Listed below are the mean nearest-neighbour distance and density of states near the Fermi level of 8 crystals of space group P-6m2, as calculated with r2SCAN in GPAW.

| crystal | mean nearest-neighbour distance (Å) | DOS within 0.2 eV of the Fermi level (states/eV per atom) |
|---|---|---|
| HfTiN2 | 2.187 | 0.277 |
| Na2BrN | 2.431 | 0.299 |
| TiTaSi2 | 2.662 | 0.396 |
| TiNbAlC | 2.327 | 0.328 |
| Cu7Au | 2.559 | 0.327 |
| TaNbCo6 | 2.463 | 0.812 |
| WMo2C3 | 2.193 | 0.185 |
| Ta4NbN5 | 2.225 | 0.030 |

On the whole, density of states near the Fermi level follows mean nearest-neighbour distance: where the mean nearest-neighbour distance is larger, the density of states near the Fermi level tends to be higher. Not every pair follows this. Ta4NbN5 has a larger mean nearest-neighbour distance than HfTiN2, 2.225 Å against 2.187 Å, yet its density of states near the Fermi level is lower: 0.030 states/eV per atom against 0.277 states/eV per atom. Of all entries, TaNbCo6 has the highest density of states near the Fermi level (0.812 states/eV per atom) and Ta4NbN5 the lowest (0.030 states/eV per atom). Of the entries, 3 contain nitrogen. Their mean density of states near the Fermi level is 0.202 states/eV per atom, while the remaining crystals average 0.410 states/eV per atom.